### Crystals that contain oxygen, with calculated net spin moments per atom

Values of net spin moments per atom for 11 crystals that contain oxygen. They were calculated in SIESTA with LDA. Geometries were not relaxed here. They were taken from a relaxation with PBEsol. Mean atomic mass does not depend on the calculations. The formula fixes it.

<table>
<tr><th>crystal</th><th>mean atomic mass (u)</th><th>net moment per atom (μB)</th></tr>
<tr><td>CrBO3 (R-3c)</td><td>22.2</td><td>0.00</td></tr>
<tr><td>V3O5 (C2/c)</td><td>29.1</td><td>0.58</td></tr>
<tr><td>TiNbO4 (P4/mmm)</td><td>34.1</td><td>0.15</td></tr>
<tr><td>Ca2RuO4 (Cmce)</td><td>35.0</td><td>0.14</td></tr>
<tr><td>CoO (rock salt)</td><td>37.5</td><td>1.28</td></tr>
<tr><td>GaCu4AsO8 (I-4m2)</td><td>37.6</td><td>0.00</td></tr>
<tr><td>InFe3O6 (R3)</td><td>37.8</td><td>0.50</td></tr>
<tr><td>Sr2FeNiO6 (Fm-3m)</td><td>38.6</td><td>0.44</td></tr>
<tr><td>InCoO3 (cubic perovskite)</td><td>44.4</td><td>0.29</td></tr>
<tr><td>NbVIn2O6 (R-3)</td><td>46.9</td><td>0.13</td></tr>
<tr><td>Ba2VFeO6 (Pmm2)</td><td>47.7</td><td>0.38</td></tr>
</table>

Compare CoO with InFe3O6. Mean atomic mass: 37.5 u and 37.8 u, nearly the same. Net spin moment per atom: 1.28 μB and 0.50 μB, clearly different. Sorting by mean atomic mass does not put the net spin moment per atom in any clear order.